The mean nearest-neighbour distance and density of crystals of space group I4/mmm

Here we summarize SevenNet-0 calculations in SevenNet of the mean nearest-neighbour distance and density for 14 crystals of space group I4/mmm. The mean atomic mass is included for reference and follows from the formula, not from any calculation.

```json
[
  {"crystal": "LaFe2Ge2", "mean atomic mass (u)": 79.2, "mean nearest-neighbour distance (Å)": 2.55, "density (g/cm³)": 7.42},
  {"crystal": "Cs2HgPdI6", "mean atomic mass (u)": 133.4, "mean nearest-neighbour distance (Å)": 3.00, "density (g/cm³)": 4.89},
  {"crystal": "PrAl2Ga2", "mean atomic mass (u)": 66.9, "mean nearest-neighbour distance (Å)": 2.71, "density (g/cm³)": 5.47},
  {"crystal": "Ba2ZrO4", "mean atomic mass (u)": 61.4, "mean nearest-neighbour distance (Å)": 2.28, "density (g/cm³)": 5.81},
  {"crystal": "MnNi4Cu3", "mean atomic mass (u)": 60.0, "mean nearest-neighbour distance (Å)": 2.53, "density (g/cm³)": 8.63},
  {"crystal": "VSi2", "mean atomic mass (u)": 35.7, "mean nearest-neighbour distance (Å)": 2.55, "density (g/cm³)": 4.62},
  {"crystal": "ScMn4Al8", "mean atomic mass (u)": 37.0, "mean nearest-neighbour distance (Å)": 2.59, "density (g/cm³)": 4.15},
  {"crystal": "TiAu8", "mean atomic mass (u)": 180.4, "mean nearest-neighbour distance (Å)": 2.88, "density (g/cm³)": 16.83},
  {"crystal": "K2CuF4", "mean atomic mass (u)": 31.1, "mean nearest-neighbour distance (Å)": 2.21, "density (g/cm³)": 3.25},
  {"crystal": "LaRu2Ge2", "mean atomic mass (u)": 97.3, "mean nearest-neighbour distance (Å)": 2.64, "density (g/cm³)": 8.43},
  {"crystal": "LaFe2Pb2", "mean atomic mass (u)": 133.0, "mean nearest-neighbour distance (Å)": 2.70, "density (g/cm³)": 10.18},
  {"crystal": "Li2PdH2", "mean atomic mass (u)": 24.5, "mean nearest-neighbour distance (Å)": 1.79, "density (g/cm³)": 4.06},
  {"crystal": "NaSn2", "mean atomic mass (u)": 86.8, "mean nearest-neighbour distance (Å)": 3.23, "density (g/cm³)": 5.16},
  {"crystal": "SrRh2P2", "mean atomic mass (u)": 71.1, "mean nearest-neighbour distance (Å)": 2.55, "density (g/cm³)": 6.17}
]
```

On the whole, a higher density goes with a higher mean atomic mass, but not in every case. Compare MnNi4Cu3 and Cs2HgPdI6. The density is higher for MnNi4Cu3 (8.63 g/cm³ against 4.89 g/cm³), but the mean atomic mass of MnNi4Cu3 is lower (60.0 u against 133.4 u), contrary to the trend. For Cs2HgPdI6 the atoms are heavier than for MnNi4Cu3, but the volume per atom is larger as well, 45.300 Å³ against 11.555 Å³. This extra room is what makes Cs2HgPdI6 the less dense crystal.